Crystals of space group I-4m2 and their volume per atom, bulk modulus and formation energy

The table below covers 8 crystals of space group I-4m2. The volume per atom, bulk modulus and formation energy in it were calculated with PET-OMat-S+D3(BJ), using UPET. Unlike the other values, the mean atomic mass doesn't come from a calculation. The formula fixes it.

```
crystal     volume per atom (Å³)  bulk modulus (GPa)  mean atomic mass (u)  formation energy (eV/atom)
Mg3TeSe2                    28.1               44.70                  59.7                     -1.0711
Zn3TeSe2                    24.5               57.12                  80.3                     -0.5505
Al5As2P3                    21.2               82.36                  37.8                     -0.5055
Al2InAs2P                   23.6               70.71                  58.3                     -0.3562
MnHg2S3                     24.2               57.19                  92.0                     -0.3497
Zn2HgTe2Se                  28.4               48.86                 110.9                     -0.3392
ZnHg2Se3                    27.1               51.94                 117.2                     -0.3052
GaIn2As3                    26.6               56.80                  87.4                     -0.1908
```

For bulk modulus, the two ends are Al5As2P3 at 82.36 GPa and Mg3TeSe2 at 44.70 GPa. Now compare volume per atom with bulk modulus: crystals with a larger volume per atom mostly have a lower bulk modulus. Against the trend, Zn2HgTe2Se has a larger volume per atom than Mg3TeSe2, 28.4 Å³ against 28.1 Å³, and a bulk modulus that is higher, 48.86 GPa against 44.70 GPa. The 3 crystals that contain arsenic have a mean bulk modulus of 69.96 GPa, and the rest have one of 51.96 GPa.